## Table of formation energy, mean nearest-neighbour distance, product of resistivity and mean free path and Drude plasma energy for crystals that contain iron

For 6 crystals that contain iron I computed the formation energy, mean nearest-neighbour distance, product of resistivity and mean free path and Drude plasma energy with PBEsol. The calculations were carried out in VASP, and the table summarizes the results.

\begin{tabular}{lrrrr}
\hline
crystal & formation energy (eV/atom) & mean nearest-neighbour distance (Å) & resistivity × mean free path (×10⁻¹⁶ Ω m²) & Drude plasma energy (eV) \\
\hline
GaFe3 (Cu3Au type) & -0.14 & 2.544 & 17.36 & 3.3 \\
MnFe2Si (Heusler) & -0.42 & 2.391 & 11.94 & 2.7 \\
FeCoPt2 (I-4m2) & -0.12 & 2.644 & 9.14 & 5.0 \\
FePd (WC type) & 0.05 & 2.635 & 8.27 & 6.0 \\
FeNi2 (I4/mmm) & -0.04 & 2.464 & 6.77 & 6.2 \\
FeNiIr2 (P-6m2) & -0.02 & 2.538 & 6.45 & 6.1 \\
\hline
\end{tabular}

I observe a general tendency for the product of resistivity and mean free path to be smaller in crystals whose formation energy is higher, with some exceptions. An exception is GaFe3: its formation energy of −0.14 eV/atom is higher than that of MnFe2Si (−0.42 eV/atom), but its product of resistivity and mean free path is larger, 17.36 ×10⁻¹⁶ Ω m² compared with 11.94 ×10⁻¹⁶ Ω m².